Density and volume per atom of crystals of the WC type that contain molybdenum

We calculated the density and volume per atom of 6 crystals of the WC type that contain molybdenum with LDA, using VASP 6.6.1, and collected the results in the table. The formula alone determines the mean atomic mass, so that column is not a result of the calculations.

| crystal | density (g/cm³) | mean atomic mass (u) | volume per atom (Å³) |
|---|---|---|---|
| MoP | 7.54 | 63.46 | 14.0 |
| PdMo | 11.61 | 101.19 | 14.5 |
| OsMo | 16.51 | 143.09 | 14.4 |
| PtMo | 16.38 | 145.52 | 14.8 |
| RhMo | 11.71 | 99.43 | 14.1 |
| RuMo | 11.60 | 98.51 | 14.1 |

Start with the extremes: the volume per atom is largest for PtMo, at 14.8 Å³, and smallest for MoP, at 14.0 Å³. Where the mean atomic mass is higher, the volume per atom is usually larger too. Not every pair follows this. For OsMo and PdMo the mean atomic mass is 143.09 u and 101.19 u, and the volume per atom is 14.4 Å³ and 14.5 Å³, so OsMo has the higher mean atomic mass but the smaller volume per atom.

As a rule, LDA gives slightly smaller volumes than measured, and so slightly higher densities.